**Results for crystals of space group Fddd that contain oxygen: density, volume per atom and lattice parameter b**

The table lists the density, volume per atom and lattice parameter b of 6 crystals of space group Fddd that contain oxygen. All values were calculated with SevenNet-l3i5 in SevenNet.

| crystal | density (g/cm³) | volume per atom (Å³) | b (Å) |
|---|---|---|---|
| SiO2 | 2.37 | 14.0 | 9.515 |
| Na2SO4 | 2.56 | 13.1 | 9.950 |
| Na2SeO4 | 3.06 | 14.6 | 10.333 |
| Na2TeO4 | 3.48 | 16.2 | 10.803 |
| MgNi2O4 | 4.75 | 10.3 | 8.035 |
| Ag2SeO4 | 5.44 | 15.6 | 11.487 |

Ag2SeO4 has the largest lattice parameter b of the table, 11.487 Å. MgNi2O4 has the smallest, 8.035 Å. Where the lattice parameter b is larger, the volume per atom is mostly larger too. Na2SO4 and SiO2 go against this tendency. Na2SO4 has the larger lattice parameter b, 9.950 Å against 9.515 Å. Yet its volume per atom is smaller, 13.1 Å³ against 14.0 Å³.